We calculated the maximum atomic spin moment and defect formation energy of 8 oxygen vacancies. The calculations used PBEsol and were run in SIESTA.

```json
[
  {"crystal": "Ba2NbFeO6", "crystal structure": "P4/mmm", "defect": "O vacancy (next to 1 Fe and 1 Nb), cell of 29 atoms", "max. spin moment of an atom (μB)": 3.5, "defect formation energy (eV)": 4.3},
  {"crystal": "Hf2NbVO8", "crystal structure": "Cmm2", "defect": "O vacancy (site 2 of 4), cell of 23 atoms", "max. spin moment of an atom (μB)": 2.3, "defect formation energy (eV)": 6.1},
  {"crystal": "Li3CrO4", "crystal structure": "Pmn2_1", "defect": "O vacancy (site 3 of 3), cell of 31 atoms", "max. spin moment of an atom (μB)": 2.3, "defect formation energy (eV)": 4.9},
  {"crystal": "NbVO4", "crystal structure": "I4_1md", "defect": "O vacancy (next to 1 Nb and 2 V), cell of 35 atoms", "max. spin moment of an atom (μB)": 1.8, "defect formation energy (eV)": 5.6},
  {"crystal": "NbV3O8", "crystal structure": "Cmmm", "defect": "O vacancy (site 2 of 3), cell of 23 atoms", "max. spin moment of an atom (μB)": 1.6, "defect formation energy (eV)": 4.7},
  {"crystal": "HfTi2VO8", "crystal structure": "Cmmm", "defect": "O vacancy (next to 1 Hf, 1 Ti and 1 V), cell of 23 atoms", "max. spin moment of an atom (μB)": 1.4, "defect formation energy (eV)": 5.0},
  {"crystal": "VO2", "crystal structure": "P4_2/mnm", "defect": "O vacancy, cell of 23 atoms", "max. spin moment of an atom (μB)": 1.3, "defect formation energy (eV)": 4.2},
  {"crystal": "V2O3", "crystal structure": "R-3c", "defect": "O vacancy, cell of 39 atoms", "max. spin moment of an atom (μB)": 1.2, "defect formation energy (eV)": 5.6}
]
```

The highest defect formation energy belongs to the O vacancy in Hf2NbVO8, at 6.1 eV. The lowest belongs to the O vacancy in VO2, at 4.2 eV. Here the defect formation energy and the maximum atomic spin moment seem unrelated. Neither tracks the other in a clear way.

The defect energies are for neutral defects. Atoms are exchanged with the pure elements.